Data set on crystals that contain gold, with longitudinal speed of sound, elastic constant C44 and mean nearest-neighbour distance

PET-MAD-S 1.6 calculations in UPET gave the longitudinal speed of sound, elastic constant C44 and mean nearest-neighbour distance listed here for 11 crystals that contain gold.

```
crystal         structure  longitudinal speed of sound (km/s)  C44 (GPa)  mean nearest-neighbour distance (Å)
Al2Au        antifluorite                                 4.5         52                                2.610
GaAuAsP               R3m                                 4.0         22                                2.406
Cu2AgAu            I4/mmm                                 3.7         62                                2.696
Cu3AuPd2Sn6            R3                                 3.6         42                                2.625
CuAuSnSb             P3m1                                 3.5         27                                2.696
LuYAuOs             F-43m                                 3.5         47                                2.990
La2Au2GeSn           P3m1                                 3.4         35                                2.868
AuSn2Bi             P-3m1                                 3.0         21                                2.942
In2AuSn2Sb            R3m                                 3.0         14                                2.912
CdAuSn2             P-3m1                                 2.9         10                                2.851
AuSn3          Cu3Au type                                 2.7         18                                3.234
```

Of the crystals listed, AuSn3 had the largest mean nearest-neighbour distance, 3.234 Å, and GaAuAsP the smallest mean nearest-neighbour distance, 2.406 Å. A tendency showed between mean nearest-neighbour distance and longitudinal speed of sound: as one rose, the other mostly fell. The comparison of LuYAuOs with CdAuSn2 ran the other way. With 2.990 Å against 2.851 Å, LuYAuOs had the larger mean nearest-neighbour distance, yet its longitudinal speed of sound of 3.5 km/s was higher than the 2.9 km/s of CdAuSn2.